For 15 crystals with the cubic Laves structure, we calculated the maximum zone-centre phonon frequency without LO shift and volume per atom with PET-OMat-S, using UPET 0.3.1. The results are collected in the table below.

| crystal | max. phonon at Γ, no LO shift (cm⁻¹) | volume per atom (Å³) |
|---|---|---|
| TiCo2 | 365.93 | 12.23 |
| HfNi2 | 345.88 | 13.70 |
| ZrNi2 | 329.16 | 13.96 |
| Cu2Au | 327.15 | 13.82 |
| LuFe2 | 272.40 | 15.10 |
| MgZn2 | 260.78 | 16.72 |
| HfV2 | 255.34 | 16.28 |
| CaRh2 | 249.21 | 18.01 |
| HfCd2 | 244.59 | 21.27 |
| NbOs2 | 239.74 | 16.26 |
| CaPd2 | 238.17 | 19.32 |
| YCo2 | 237.88 | 15.23 |
| Au2P | 230.97 | 19.21 |
| SrPt2 | 179.74 | 20.36 |
| In2Pb | 165.67 | 29.55 |

As a rule, though not without exceptions, the crystals with the larger volumes per atom show the lower maximum zone-centre phonon frequencies without LO shift. CaRh2 runs against this trend. Its volume per atom is larger than that of YCo2 (18.01 Å³ against 15.23 Å³), yet its maximum zone-centre phonon frequency without LO shift is higher (249.21 cm⁻¹ against 237.88 cm⁻¹). The values of the volume per atom span a range between TiCo2, at 12.23 Å³, and In2Pb, at 29.55 Å³.